# Calculated product of resistivity and mean free path and volume per atom of crystals that contain lanthanum

For 6 crystals that contain lanthanum, the product of resistivity and mean free path and volume per atom were obtained from PBEsol calculations in VASP and are collected in the following table. No calculation is involved in the mean atomic mass, which is fixed by the formula of each compound.

```
crystal            resistivity × mean free path (×10⁻¹⁶ Ω m²)  mean atomic mass (u)  volume per atom (Å³)
LaSe (rock salt)                                        11.61                108.94                27.258
LaIrGe3 (I4mm)                                          21.58                109.80                19.565
LaSb (rock salt)                                        86.69                130.34                33.545
LaTe (rock salt)                                        13.76                133.25                32.608
LaRu2As2 (I4/mmm)                                       17.92                 98.18                18.281
LaAl2Ge2 (P-3m1)                                        17.79                 67.63                21.997
```

- Crystals with a higher mean atomic mass tend to have a larger volume per atom as well.
- A deviation is observed for LaIrGe3 compared with LaSe. Its mean atomic mass is higher (109.80 u against 108.94 u), but its volume per atom (19.565 Å³) is smaller than that of LaSe (27.258 Å³).
- The mean atomic mass of LaSe and LaIrGe3 is almost the same (108.94 u and 109.80 u), but their volume per atom differs clearly (27.258 Å³ and 19.565 Å³).